Point defects in crystals that contain magnesium: defect formation energy, maximum shift of a host atom, outward shift of the neighbours and density of states near the Fermi level

Calculated values of defect formation energy, maximum shift of a host atom, outward shift of the neighbours and density of states near the Fermi level are given below for 10 point defects in crystals that contain magnesium. All were obtained with PBEsol using VASP.

```
crystal      crystal structure                                                       defect  defect formation energy (eV)  max. shift of a host atom (Å)  mean outward shift of neighbours (Å)  DOS within 0.4 eV of the Fermi level (states/eV per atom)
MgCuSi                   P-62m  Mg-on-Si antisite (next to 3 Cu and 6 Mg), cell of 27 atoms                           0.9                          0.176                                  0.14                                                      0.350
MgCuPI                    Pmm2                           Cu-on-P antisite, cell of 32 atoms                           1.1                          1.392                                 -0.01                                                      0.377
MgCu                      P4mm                  Cu vacancy (13-fold site), cell of 23 atoms                           0.9                          0.196                                 -0.06                                                      0.338
MgPd5P                  P4/mmm                           Mg-on-P antisite, cell of 28 atoms                           2.7                          0.092                                  0.09                                                      0.479
Mg4InSb                   R-3m                          Sb-on-In antisite, cell of 24 atoms                          -0.3                          0.131                                  0.12                                                      0.283
Mg3Cu2As2Te             P4/mmm                   Mg vacancy (6-fold site), cell of 31 atoms                           1.1                          0.142                                  0.01                                                      0.375
MgIn2                     C2/m                          Mg-on-In antisite, cell of 27 atoms                           0.2                          0.165                                 -0.02                                                      0.413
BaMg2                 P6_3/mmc                  Mg vacancy (12-fold site), cell of 35 atoms                           0.7                          0.096                                  0.01                                                      0.850
MgIr2Si                Heusler                          Si-on-Ir antisite, cell of 32 atoms                           2.4                          0.046                                  0.02                                                      0.285
MgCu4Sn                  F-43m                          Mg-on-Sn antisite, cell of 24 atoms                           0.3                          0.036                                 -0.02                                                      0.328
```

The values in the table give no indication of a clear link between the outward shift of the neighbours and the defect formation energy. Among the crystals listed, the Mg-on-Si antisite in MgCuSi has the largest outward shift of the neighbours, at 0.14 Å, and the Cu vacancy in MgCu the smallest, at -0.06 Å. The energies listed are for neutral defects, the atoms being exchanged with the pure elements.